This table contains 10 films that contain iron together with their density of states near the Fermi level, surface energy and maximum atomic spin moment. None of the values were taken from elsewhere, since I calculated all of them with PBE in FLEUR.

```
crystal,crystal structure,film,DOS within 0.2 eV of the Fermi level (states/eV per atom),surface energy (J/m²),max. spin moment of an atom (μB)
Fe3Co2(0001),R-3m,8.2 Å,0.83,2.6,2.63
MnFe2(001),Fmmm,6.0 Å,1.35,2.6,2.27
Fe2Ni(001),I4/mmm,11.1 Å,0.94,2.5,2.82
BeFeNi2(110),P4/mmm,5.4 Å,0.73,2.4,3.03
FeCo(010),P2_1/m,16.0 Å,0.89,2.3,2.80
AlFe(110),CsCl type,16.3 Å,1.04,1.9,2.04
FeRh(110),CsCl type,8.5 Å,0.81,1.9,3.26
GaFe3(111),Cu3Au type,6.3 Å,1.11,1.9,2.52
FePd(110),P4/mmm,9.6 Å,0.88,1.8,3.18
Fe2CoAu(110),Pmmm,4.3 Å,1.07,1.5,2.84
```

- The maximum atomic spin moment ranges from 2.04 μB for AlFe(110) to 3.26 μB for FeRh(110).
- In general I found that a higher density of states near the Fermi level goes together with a smaller maximum atomic spin moment, but not in every case.
- For Fe2CoAu(110) and Fe3Co2(0001), the relation is reversed. The density of states near the Fermi level of Fe2CoAu(110) is higher (1.07 states/eV per atom against 0.83 states/eV per atom), but its maximum atomic spin moment is larger (2.84 μB against 2.63 μB).
- GaFe3(111) is another exception: its density of states near the Fermi level is higher than that of AlFe(110) (1.11 states/eV per atom against 1.04 states/eV per atom), but its maximum atomic spin moment is larger (2.52 μB against 2.04 μB).